Point defects in crystals that contain potassium: defect formation energy and maximum gap near the Fermi level

Here we look at 20 point defects in crystals that contain potassium. For each of them the table gives the defect formation energy and maximum gap near the Fermi level, calculated with PBE in GPAW 26.7.0.

| crystal | crystal structure | defect | defect formation energy (eV) | max. gap near the Fermi level (eV) |
|---|---|---|---|---|
| K4ZnAs2 | R-3m | As-on-Zn antisite, cell of 28 atoms | 0.69 | 0.458 |
| K4HgP2 | R-3m | Hg vacancy, cell of 27 atoms | 2.77 | 0.512 |
| KAg3Se2 | C2/m | Se vacancy (site 2 of 2), cell of 35 atoms | 1.48 | 0.549 |
| KZnP | P6_3/mmc | Zn interstitial, −1% biaxial strain in the (0001) plane, cell of 25 atoms | 2.25 | 0.551 |
| K2PdC2 | P-3m1 | C vacancy, cell of 29 atoms | 3.99 | 0.698 |
| KScTeS | R3m | K vacancy, cell of 27 atoms | 1.81 | 0.813 |
| K2PtBr4 | P4/mmm | Pt-on-Br antisite, +2.4% biaxial strain in the (001) plane, cell of 28 atoms | 4.65 | 0.948 |
| KSbP2S7 | C2 | P vacancy, cell of 32 atoms | 1.91 | 1.083 |
| KAuF4 | I4/mcm | F interstitial, cell of 25 atoms | 0.45 | 1.232 |
| KNaSb2O6 | R3 | Sb vacancy (site 1 of 2), cell of 29 atoms | 12.28 | 1.418 |
| RbKSn2O3 | R-3m | Rb vacancy, cell of 27 atoms | 2.42 | 1.455 |
| KInS2 | R-3m | In-on-K antisite, cell of 28 atoms | 1.73 | 1.537 |
| KSbS2 | C2/c | Sb vacancy, cell of 31 atoms | 2.35 | 1.599 |
| RbKH2 | R-3m | H interstitial, cell of 29 atoms | 1.23 | 2.255 |
| KAuCl4 | P2_1/c | Cl vacancy (site 2 of 4), cell of 23 atoms | 1.34 | 2.267 |
| KNaLi2Se2 | P4mm | K-on-Na antisite, cell of 24 atoms | -0.20 | 2.274 |
| KCaCO3F | P-6m2 | Ca interstitial, cell of 29 atoms | 1.93 | 2.492 |
| KLuS2 | R-3m | K vacancy, cell of 27 atoms | 3.04 | 2.492 |
| K2TiF6 | P-3m1 | F interstitial, cell of 28 atoms | 0.93 | 3.669 |
| K2PtH6 | Fm-3m | K vacancy, cell of 35 atoms | 4.54 | 3.785 |

In this table the defect formation energy and the maximum gap near the Fermi level show no clear relation to each other. Among the crystals in the table, the K vacancy in K2PtH6 has the largest maximum gap near the Fermi level (3.785 eV), and the As-on-Zn antisite in K4ZnAs2 has the smallest maximum gap near the Fermi level (0.458 eV). The mean maximum gap near the Fermi level is 0.715 eV for the 3 crystals that contain phosphorus, and 1.761 eV for those that do not.

The defects are neutral, and their energies refer to atoms exchanged with the pure elements.